**Table of maximum atomic spin moment and density of states near the Fermi level for point defects in crystals that contain manganese**

Calculated maximum atomic spin moment and density of states near the Fermi level for 12 point defects in crystals that contain manganese. Method PBEsol, program unnamed.

```
crystal	crystal structure	defect	max. spin moment of an atom (μB)	DOS within 0.4 eV of the Fermi level (states/eV per atom)
MnO2	P4_2/mnm	F interstitial, cell of 25 atoms	2.2	0.318
MnCo2Sn	Heusler	Ni-doped, cell of 32 atoms	3.2	0.447
Ti2MnFeO6	R3	Ti vacancy (site 2 of 2), cell of 39 atoms	3.5	0.480
MnPdGe	P-62m	Co-doped, cell of 27 atoms	3.4	0.497
MnAl2Si	P6_3/mmc	Fe-doped, cell of 32 atoms	2.1	0.521
Mn3Al10	P6_3/mmc	middle pair of Ga dopants, cell of 26 atoms	0.8	0.522
Sc2MnPt9	P4/mmm	N interstitial, cell of 25 atoms	3.8	0.624
MnCoP	Pnma	12.5% B	2.4	0.630
MnFeP2	Pmn2_1	Mn vacancy, cell of 31 atoms	0.8	0.666
Mn3Si	Fm-3m	16.7% Co	2.2	0.684
MnFe3Ni12	P4/mmm	close pair of Co dopants, cell of 16 atoms	2.8	0.932
Mn2Ni3Pt3	P4mm	Ni-on-Mn antisite (next to 8 Ni and 4 Pt), cell of 32 atoms	3.4	1.032
```

Of all entries, the Ni-on-Mn antisite in Mn2Ni3Pt3 has the highest density of states near the Fermi level and the F interstitial in MnO2 the lowest (1.032 states/eV per atom and 0.318 states/eV per atom). Checked maximum atomic spin moment against density of states near the Fermi level: no clear connection in these data.